This table collects the minimum direct gaps of 10 crystals of two elements. The values come from r2SCAN calculations carried out in VASP. Relaxation of the structures was done separately, with PBE, before the present calculations. Mean atomic masses are taken from the formulas, not from the calculations.

```
crystal    structure  mean atomic mass (u)  minimum direct gap (eV)
HfSe2       P4_2/nmc                112.14                     0.57
SnO2        P4_2/nmc                 50.24                     1.40
RuP4             P-1                 44.99                     1.52
GaP         wurtzite                 50.35                     1.65
GaP      zinc blende                 50.35                     2.09
TlI        rock salt                165.64                     2.56
LiO         P6_3/mmc                 11.47                     2.67
AlP         wurtzite                 28.98                     2.85
TlCl       rock salt                119.91                     2.88
Al2S3           R-3c                 30.03                     3.17
```

No crystal in the table exceeds the minimum direct gap of Al2S3, which is 3.17 eV. None falls below that of HfSe2, which is 0.57 eV. No clear relation between minimum direct gap and mean atomic mass is apparent in this table. AlP and TlCl have nearly the same minimum direct gap, 2.85 eV and 2.88 eV, but clearly different mean atomic masses, 28.98 u and 119.91 u.